### Point defects in crystals that contain tungsten: substitution energy, change in volume per atom and density of states near the Fermi level

The table below lists 10 point defects in crystals that contain tungsten with their substitution energy, change in volume per atom and density of states near the Fermi level, all calculated with r2SCAN in VASP 6.6.1.

| crystal | crystal structure | defect | substitution energy (eV) | change in volume (%) | DOS within 0.4 eV of the Fermi level (states/eV per atom) |
|---|---|---|---|---|---|
| TaW2MoN4 | P-3m1 | V-doped, cell of 32 atoms | -0.45 | -1.128 | 0.4 |
| W | bcc | Ce-doped, cell of 32 atoms | 2.90 | 1.206 | 0.5 |
| ThWB4 | Cmmm | Ta-doped, cell of 24 atoms | -0.79 | 0.828 | 0.2 |
| W2MoN3 | P-6m2 | Sb-doped, cell of 24 atoms | -0.10 | 8.779 | 0.3 |
| WB2 | P6_3/mmc | C-doped, cell of 48 atoms | 3.13 | -0.247 | 0.3 |
| TiWC | P3m1 | Hf-doped, cell of 27 atoms | 0.28 | 1.370 | 0.3 |
| TaWMoP3 | P3m1 | Ti-doped, cell of 24 atoms | -0.67 | -0.347 | 0.4 |
| Ir3W | P6_3/mmc | Re-doped, cell of 24 atoms | 0.95 | -0.231 | 0.6 |
| W2C | P-31m | S-doped, cell of 27 atoms | 2.24 | 3.125 | 0.4 |
| W2Si3Ge | P2/m | Sb-doped, cell of 24 atoms | 1.84 | 2.323 | 0.2 |

The highest substitution energy in the table belongs to C-doped WB2 (3.13 eV), and the lowest to Ta-doped ThWB4 (-0.79 eV). In this table there is no clear relation between the change in volume per atom and the substitution energy. Defect energies are given for neutral defects, with atoms exchanged with the pure elements.